The table below lists the maximum gap near the Fermi level, change in volume per atom, substitution energy and distance to the site's neighbours of 9 silicon-doped crystals, all calculated with PBE in GPAW.

| crystal | crystal structure | defect | max. gap near the Fermi level (eV) | change in volume (%) | substitution energy (eV) | mean distance to neighbours (Å) |
|---|---|---|---|---|---|---|
| PbF2 | fluorite | Si-doped, cell of 24 atoms | 2.79 | 6.2 | 1.002 | 2.7639 |
| Al4C3 | R-3m | Si-doped, cell of 28 atoms | 0.85 | -0.5 | 1.892 | 1.8339 |
| BP | I-4m2 | Si-doped, +1.6% biaxial strain in the (001) plane, cell of 32 atoms | 0.84 | 0.0 | 1.693 | 2.0374 |
| ScAlN2 | R-3m | Si-doped, cell of 28 atoms | 0.81 | -1.3 | 1.886 | 2.0053 |
| Li4Zn4As3P | P-43m | Si-doped, cell of 48 atoms | 0.73 | 0.3 | 1.515 | 2.5204 |
| GaAlAs2 | Pmn2_1 | Si-doped, cell of 32 atoms | 0.69 | 0.2 | 1.727 | 2.4361 |
| Li2Zn2AsP | R3m | Si-doped, +1.2% biaxial strain in the (0001) plane, cell of 24 atoms | 0.59 | 0.1 | 1.628 | 2.5282 |
| Ga3AlAs4 | P3m1 | Si-doped, cell of 32 atoms | 0.26 | 0.2 | 1.542 | 2.4533 |
| AlGa4As5 | R3m | Si-doped, cell of 40 atoms | 0.24 | 0.4 | 1.227 | 2.4418 |

Of all crystals in the table, Si-doped PbF2 has the largest distance to the site's neighbours (2.7639 Å) and Si-doped Al4C3 the smallest distance to the site's neighbours (1.8339 Å). On the whole, the distance to the site's neighbours and the substitution energy move in opposite directions: a larger distance to the site's neighbours tends to come with a lower substitution energy. The trend breaks for Si-doped Li2Zn2AsP and Si-doped AlGa4As5. Si-doped Li2Zn2AsP has a distance to the site's neighbours of 2.5282 Å and Si-doped AlGa4As5 one of 2.4418 Å, yet the substitution energy is 1.628 eV for Si-doped Li2Zn2AsP and 1.227 eV for Si-doped AlGa4As5, so higher for Si-doped Li2Zn2AsP. Compare Si-doped GaAlAs2 and Si-doped AlGa4As5. Their distances to the site's neighbours are close, 2.4361 Å and 2.4418 Å, while their substitution energies are clearly apart, 1.727 eV and 1.227 eV. Crystals that contain arsenic (5 of them) have a mean distance to the site's neighbours of 2.4760 Å, compared with 2.1601 Å for the others.